### Crystals of space group C2/m that contain germanium, with computed band gaps

Calculations with SCAN in GPAW were carried out for 8 crystals of space group C2/m that contain germanium, and the resulting band gaps are tabulated below. The crystal structures had been relaxed with r2SCAN before these calculations were made. The column of mean atomic masses was derived from the formulas, not from the calculations.

```
crystal,mean atomic mass (u),band gap (eV)
SiGe3O8,31,3.0
HfGe3O8,44,2.6
TiGe3O8,33,2.2
Ge3SnO8,39,1.9
Ge6Te3Se2S,84,0.3
Ta6WGe7,127,0.0
Ge3SnSe4,82,0.0
W3Si4Ge2,90,0.0
```

Crystals with a larger band gap are generally found to have a lower mean atomic mass, although the trend is not followed in every case. If HfGe3O8 is compared with TiGe3O8, the tendency is seen to be reversed. The band gap of HfGe3O8 (2.6 eV) is larger than that of TiGe3O8 (2.2 eV), whereas its mean atomic mass (44 u) is higher than that of TiGe3O8 (33 u). For the 4 crystals that contain oxygen, the band gap averages 2.4 eV. The remaining crystals average 0.1 eV.